Films with (11-20) faces that contain hydrogen, with minimum direct gap, electron affinity and ionisation energy

Calculated minimum direct gap, electron affinity and ionisation energy are tabulated for 6 films with (11-20) faces that contain hydrogen. Calculations were done with PBE in VASP 6.6.1. Relaxation of the structures was done earlier, with PBEsol, a different method.

| crystal | crystal structure | film | minimum direct gap (eV) | electron affinity (eV) | ionisation energy (eV) |
|---|---|---|---|---|---|
| Na2HCl(11-20) | R-3m | 5.6 Å | 3.0 | 1.556 | 4.6 |
| AlH3(11-20) | R-3c | 6.6 Å | 2.8 | 3.963 | 6.3 |
| AgHF2(11-20) | R-3m | 7.4 Å | 1.9 | 4.068 | 6.0 |
| Sr2PH(11-20) | P3m1 | 4.4 Å | 1.5 | 1.746 | 3.2 |
| BaAlSiH(11-20) | P3m1 | 10.8 Å | 0.8 | 3.206 | 3.7 |
| Y2H2C(11-20) | P-3m1 | 7.3 Å | 0.2 | 2.257 | 2.4 |

Of all entries, Na2HCl(11-20) has the largest minimum direct gap (3.0 eV) and Y2H2C(11-20) the smallest (0.2 eV). A larger minimum direct gap mostly goes with a higher ionisation energy here. Compare Na2HCl(11-20) (minimum direct gap 3.0 eV, ionisation energy 4.6 eV) with AlH3(11-20) (minimum direct gap 2.8 eV, ionisation energy 6.3 eV). Na2HCl(11-20) has the larger minimum direct gap, yet the lower ionisation energy.